## Computed minimum optical phonon frequency and elastic constant C13 for crystals of space group R3

For 10 crystals of space group R3, we calculated the minimum optical phonon frequency and elastic constant C13 with PET-MAD-S 1.6 in UPET, and the results are collected in the table below.

| crystal | min. optical phonon at Γ (cm⁻¹) | C13 (GPa) |
|---|---|---|
| K6NbPSe8 | 19 | 11.2 |
| ZrCdAu6Se6 | 28 | 18.7 |
| Ag3SBr | 33 | 31.8 |
| Ag3SI | 30 | 33.7 |
| Pt4Bi7Sb | 43 | 69.4 |
| Ru4SiSn3 | 89 | 89.5 |
| Zr3Si3N8 | 110 | 90.7 |
| Ga3Pd4Si | 94 | 106.3 |
| Ga2BN3 | 162 | 108.1 |
| Si3Pb3N8 | 64 | 112.1 |

At 162 cm⁻¹, the minimum optical phonon frequency of Ga2BN3 is the highest in the table. That of K6NbPSe8, 19 cm⁻¹, is the lowest. With few exceptions, the elastic constant C13 is higher where the minimum optical phonon frequency is higher.

One departure from this trend involves Zr3Si3N8 and Si3Pb3N8: although the minimum optical phonon frequency of Zr3Si3N8 is higher (110 cm⁻¹ versus 64 cm⁻¹), its elastic constant C13, 90.7 GPa, is lower than that of Si3Pb3N8, 112.1 GPa. Separating the 3 crystals that contain nitrogen from the rest gives mean minimum optical phonon frequencies of 112 cm⁻¹ and 48 cm⁻¹, respectively.